# Calculated mean nearest-neighbour distance, band gap, electron affinity and ionisation energy of sheets that contain tellurium

Calculations with r2SCAN+rVV10 in the unnamed plane-wave code gave the mean nearest-neighbour distance, band gap, electron affinity and ionisation energy of 12 sheets that contain tellurium, which are listed in the table.

```
crystal              form  mean nearest-neighbour distance (Å)  band gap (eV)  electron affinity (eV)  ionisation energy (eV)
CoMoTeO6     single layer                               1.8464           1.65                    4.84                   6.489
Hf4PtTeSeS8  single layer                               2.5232           0.34                    4.97                   5.311
SiSbTe3      single layer                               2.5908           1.33                    3.80                   5.128
WTe2             2 layers                               2.7217           1.13                    3.71                   4.841
ScInTe3      single layer                               2.8053           0.84                    4.61                   5.449
InTe             2 layers                               2.8121           1.34                    3.99                   5.326
SnTe             2 layers                               2.9502           0.62                    3.56                   4.180
BiSb5Te6Se3  single layer                               2.9781           0.86                    4.32                   5.177
GeBi2Te4         2 layers                               3.0122           0.94                    4.15                   5.092
Bi4Sb2Te8S   single layer                               3.0195           0.94                    4.41                   5.351
Bi2Te3           2 layers                               3.0960           0.88                    4.41                   5.284
PbBi2Te4         2 layers                               3.1272           0.93                    4.34                   5.264
```

Across the table, the mean nearest-neighbour distance ranged from 1.8464 Å for CoMoTeO6 to 3.1272 Å for PbBi2Te4. In this set, the band gap did not follow the mean nearest-neighbour distance in any clear way.